Crystals of space group P6/mmm that contain barium and their calculated mean nearest-neighbour distance and density

This entry collects the mean nearest-neighbour distance and density of 13 crystals of space group P6/mmm that contain barium. The values are results of PBEsol calculations performed with VASP 6.6.1.

\begin{tabular}{lrr}
\hline
crystal & mean nearest-neighbour distance (Å) & density (g/cm³) \\
\hline
BaAu5 & 2.886 & 14.456 \\
BaHfIr6Si4 & 2.540 & 13.426 \\
BaNbIr6Si4 & 2.535 & 12.783 \\
BaZrIr6Si4 & 2.545 & 12.645 \\
BaTiIr6Si4 & 2.538 & 12.341 \\
BaPd5 & 2.758 & 9.920 \\
BaSn5 & 3.151 & 6.995 \\
BaGa5 & 2.828 & 6.187 \\
BaAs2 & 2.928 & 5.732 \\
BaLaSi4 & 2.692 & 4.739 \\
Ba & 3.813 & 4.022 \\
BaAl9Ni2 & 2.523 & 3.897 \\
BaLi9Co2 & 2.622 & 2.390 \\
\hline
\end{tabular}

Of the crystals in the table, Ba has the largest mean nearest-neighbour distance, at 3.813 Å, and BaAl9Ni2 the smallest, at 2.523 Å. The density and the mean nearest-neighbour distance do not appear to be related in any systematic way here. Replacing one element by the next heavier member of its group does not alter the mean nearest-neighbour distance in a consistent direction, as BaTiIr6Si4 2.538 Å, BaZrIr6Si4 2.545 Å, BaHfIr6Si4 2.540 Å shows.